This table holds calculated Fermi velocity and lattice parameter a for 8 crystals of space group R-3m that contain tellurium. The method is vdW-DF-cx, and the program is SIESTA 5.4.2.

| crystal | mean Fermi velocity (×10⁵ m/s) | a (Å) |
|---|---|---|
| BiTe | 11.7 | 4.85 |
| HgPbTe2 | 6.1 | 4.44 |
| GaInTe2 | 8.5 | 4.30 |
| SnTe2 | 5.4 | 4.20 |
| HgZnTe2 | 6.0 | 4.16 |
| ZnCdTe2 | 5.3 | 4.16 |
| PtTe | 7.5 | 4.00 |
| Ga2TeS | 9.1 | 3.96 |

No clear link between the Fermi velocity and the lattice parameter a shows up in these rows. The lattice parameter a ranges from 3.96 Å for Ga2TeS up to 4.85 Å for BiTe.